Crystals with the cubic perovskite structure that contain fluorine and their calculated shortest interatomic distance, density and band gap

Calculated values of shortest interatomic distance, density and band gap are given below for 7 crystals with the cubic perovskite structure that contain fluorine. All were obtained with PBEsol using the unnamed code.

| crystal | shortest distance (Å) | density (g/cm³) | band gap (eV) |
|---|---|---|---|
| CsPbF3 | 2.41 | 5.9 | 2.6 |
| CsSrF3 | 2.37 | 4.3 | 6.3 |
| RbHgF3 | 2.27 | 6.1 | 0.4 |
| RbMnF3 | 2.11 | 4.4 | 1.4 |
| RbVF3 | 2.09 | 4.4 | 2.5 |
| KVF3 | 2.07 | 3.4 | 2.2 |
| KMgF3 | 2.00 | 3.1 | 7.1 |

The density is mostly higher where the shortest interatomic distance is larger. This tendency is not followed by CsSrF3 and RbMnF3. Although CsSrF3 has the larger shortest interatomic distance (2.37 Å against 2.11 Å), its density is lower (4.3 g/cm³ against 4.4 g/cm³). Among the crystals listed, RbHgF3 has the highest density, at 6.1 g/cm³, and KMgF3 the lowest, at 3.1 g/cm³. With PBEsol, band gaps are usually obtained smaller than those measured.